**Table of maximum atomic spin moment and volume per atom for crystals that contain ruthenium**

This table covers 9 crystals that contain ruthenium. Their maximum atomic spin moment and volume per atom were calculated with PBE+U using VASP. The mean atomic mass is not a calculated result. It follows from the chemical formula.

| crystal | structure | max. spin moment of an atom (μB) | mean atomic mass (u) | volume per atom (Å³) |
|---|---|---|---|---|
| SrCo3Ru4O12 | Im-3 | 2.46 | 43 | 10.73 |
| Sr3CoRuO7 | I4mm | 2.87 | 45 | 13.50 |
| Ca3MnRuO7 | I4mm | 3.32 | 32 | 12.10 |
| TiFeRuO5 | P-1 | 3.69 | 36 | 11.36 |
| NaMnRuO4 | P4_322 | 4.42 | 35 | 12.24 |
| Ba2MnRuO6 | C2/m | 4.45 | 53 | 13.88 |
| Ba3MnRu2O9 | P6_3/mmc | 4.48 | 54 | 14.18 |
| Ba2GdRuO6 | C2/m | 6.84 | 63 | 15.16 |
| Gd2RuSn2 | C2/m | 7.00 | 131 | 25.16 |

The maximum atomic spin moment ranges from 2.46 μB for SrCo3Ru4O12 to 7.00 μB for Gd2RuSn2. A larger maximum atomic spin moment goes, on the whole, with a larger volume per atom. Against the trend, TiFeRuO5 combines a larger maximum atomic spin moment than Sr3CoRuO7 (3.69 μB versus 2.87 μB) with a smaller volume per atom (11.36 Å³ versus 13.50 Å³).

Calculations of this kind do not show whether all of these crystals can be made, and some exist only on paper.